Calculations with vdW-DF-cx in SIESTA 5.4.2 gave lattice parameter c and volume per atom for 14 crystals of space group P-6m2 that contain selenium. The table collects the results.

| crystal | c (Å) | volume per atom (Å³) |
|---|---|---|
| In2SeS | 16.523 | 28.2 |
| GaInSe2 | 16.364 | 27.2 |
| NbMoTe2Se2 | 13.546 | 23.3 |
| WSnSe2S2 | 13.297 | 21.1 |
| WMoSe4 | 13.123 | 20.7 |
| TaMoSe4 | 12.811 | 21.1 |
| ZrMoSe4 | 12.799 | 22.4 |
| ReMoSe4 | 12.768 | 20.0 |
| WSnSe4 | 12.762 | 22.7 |
| MoSnSe4 | 12.706 | 22.7 |
| PtMoSe4 | 12.627 | 20.6 |
| WSeS | 12.579 | 18.9 |
| NbWSe2S2 | 12.563 | 19.7 |
| TaWSe2S2 | 12.517 | 19.7 |

Of the crystals in the table, In2SeS has the largest lattice parameter c, at 16.523 Å. The smallest lattice parameter c belongs to TaWSe2S2, at 12.517 Å. The volume per atom and the lattice parameter c tend to rise together in this table. Compare MoSnSe4 with WMoSe4. The volume per atom of MoSnSe4 is larger: 22.7 Å³ against 20.7 Å³. The lattice parameter c of MoSnSe4 is smaller: 12.706 Å against 13.123 Å.